The table lists 17 point defects in crystals that contain palladium with their maximum shift of a host atom and defect formation energy, all calculated with PBEsol in VASP 6.6.1.

```
crystal     crystal structure                                                       defect  max. shift of a host atom (Å)  defect formation energy (eV)
BaPd2TeC                 P4mm                                  C vacancy, cell of 29 atoms                          0.336                         −1.90
Cu2AgPd                P4/mmm                          Cu-on-Ag antisite, cell of 32 atoms                          0.063                         −0.08
MgPd                CsCl type                                 Pd vacancy, cell of 31 atoms                          0.050                          0.10
Co2Pd                    Immm                          Co-on-Pd antisite, cell of 27 atoms                          0.091                          0.21
PdBi                NiAs type                             H interstitial, cell of 33 atoms                          0.172                          0.52
Pd                        hcp                             N interstitial, cell of 37 atoms                          0.068                          0.77
PdSi                     Pnma                                 Pd vacancy, cell of 31 atoms                          0.193                          0.94
Mg3Cu8Pd                P-4m2                   Cu vacancy (6-fold site), cell of 23 atoms                          0.136                          1.17
Li2ZnPd4Sn               R-3m                          Pd-on-Zn antisite, cell of 32 atoms                          0.093                          1.17
PdPt7Si7Ge                 Pm                   Si vacancy (site 4 of 5), cell of 31 atoms                          0.126                          1.19
AuPd                     R-3m                                 Au vacancy, cell of 31 atoms                          0.071                          1.36
PdPtSe4                P2_1/c                                 Pd vacancy, cell of 23 atoms                          0.258                          1.55
InPd5As                P4/mmm                            As interstitial, cell of 29 atoms                          0.106                          1.86
ScPd3              Cu3Au type                                 Sc vacancy, cell of 31 atoms                          0.030                          1.87
KPd2O3                   R-3m                                  K vacancy, cell of 23 atoms                          0.065                          2.61
PdPtSi                   Amm2  Pd-on-Si antisite (next to 4 Pd and 5 Pt), cell of 36 atoms                          0.215                          2.85
LaZnPd2              P6_3/mmc                                 La vacancy, cell of 31 atoms                          0.394                          3.99
```

The largest maximum shift of a host atom in the set belongs to the La vacancy in LaZnPd2 at 0.394 Å, the smallest to the Sc vacancy in ScPd3 at 0.030 Å. Sorted by defect formation energy, the crystals show no clear pattern in their maximum shifts of a host atom.